Using SIESTA 5.4.2 with PBE, we computed electron affinity, ionisation energy and band gap for 9 films that contain nitrogen. The values follow. Prior to these runs, each structure was relaxed with LDA.

```
crystal,crystal structure,film,electron affinity (eV),ionisation energy (eV),band gap (eV)
Ga3As2N(11-20),P3m1,5.6 Å,4.2,4.88,0.629
Zr2SN2(11-20),P6_3/mmc,7.1 Å,3.9,5.52,1.662
MgSnN2(11-20),R3m,8.4 Å,4.5,4.69,0.209
ScAlN2(11-20),P-6m2,7.0 Å,1.9,3.15,1.258
ScInN2(110),P4/mmm,4.5 Å,3.4,3.61,0.184
LuYN2(110),P4/mmm,4.7 Å,2.1,2.44,0.358
Sc2AlIn3N6(010),C2/m,14.3 Å,3.1,3.72,0.657
SiGeSnN4(010),P2_1/m,6.2 Å,5.0,5.69,0.710
Sc2InN3(11-20),P3m1,5.2 Å,2.6,3.67,1.051
```

Crystals whose ionisation energy is higher tend to have a larger electron affinity as well. This does not hold for Zr2SN2(11-20) and MgSnN2(11-20). Although Zr2SN2(11-20) has the higher ionisation energy (5.52 eV against 4.69 eV), its electron affinity of 3.9 eV is smaller than the 4.5 eV of MgSnN2(11-20).